For 10 point defects in crystals that contain oxygen, the change in volume per atom, distance to the site's neighbours and gap between filled and empty levels were calculated with PBEsol using the unnamed plane-wave code. The results are collected in the following table.

```
crystal    crystal structure                      defect  change in volume (%)  mean distance to neighbours (Å)  gap between filled and empty levels (eV)
Li2AlGaO4             C222_1  Cd-doped, cell of 32 atoms                   4.7                             2.25                                      0.00
In2Si2O7                C2/m                    12.5% Nb                   3.5                             1.85                                      0.00
Si2GeSnO8                 C2  Sb-doped, cell of 48 atoms                   2.2                             1.98                                      0.53
TiZnO3                   R-3  Cd-doped, cell of 40 atoms                   1.8                             2.25                                      3.07
HfTiO4                  P2_1                      25% Nb                   1.7                             2.06                                      0.00
ZrO2                  Pca2_1  Sn-doped, cell of 24 atoms                   0.3                             2.15                                      3.60
LaNbO4                I4_1/a  Ru-doped, cell of 48 atoms                   0.0                             1.83                                      0.02
MgZn4CdO6                 Cm  Al-doped, cell of 24 atoms                  -0.2                             1.82                                      0.00
Y2Si2O7               P2_1/m   H-doped, cell of 44 atoms                  -0.3                             1.76                                      0.91
AlBiO3                   R3c  Cd-doped, cell of 40 atoms                  -1.5                             2.40                                      0.00
```

The gap between filled and empty levels and the change in volume per atom do not appear to be related in any systematic way here.